Results for crystals that contain cadmium: Debye temperature and longitudinal speed of sound

Values of Debye temperature and longitudinal speed of sound were calculated for 6 crystals that contain cadmium using HSE06 in the unnamed plane-wave code and are tabulated here. Unlike the other columns, the mean atomic mass follows from the formula alone.

\begin{tabular}{lrrrr}
\hline
crystal & structure & mean atomic mass (u) & elastic Debye temperature (K) & longitudinal speed of sound (km/s) \\
\hline
Mg3CdS4 & P-43m & 39.20 & 316.9 & 5.57 \\
MgCdS2 & P-4m2 & 50.21 & 277.1 & 4.97 \\
Cd2BiSbO6 & R3 & 65.16 & 319.6 & 4.71 \\
MgCd3S4 & P-43m & 61.22 & 248.7 & 4.54 \\
CdBiO3 & R3 & 73.88 & 288.8 & 4.39 \\
CdS & zinc blende & 72.23 & 227.7 & 4.24 \\
\hline
\end{tabular}

Mg3CdS4 shows the highest longitudinal speed of sound in the table (5.57 km/s). The lowest longitudinal speed of sound belongs to CdS (4.24 km/s). The longitudinal speed of sound mostly decreases as the mean atomic mass increases, with some exceptions.

Cd2BiSbO6 is an exception to this: its mean atomic mass is higher than that of MgCd3S4 (65.16 u against 61.22 u), yet its longitudinal speed of sound is higher (4.71 km/s against 4.54 km/s). Crystals that contain magnesium, 3 in total, average 5.03 km/s in longitudinal speed of sound, compared with 4.45 km/s for the remaining ones.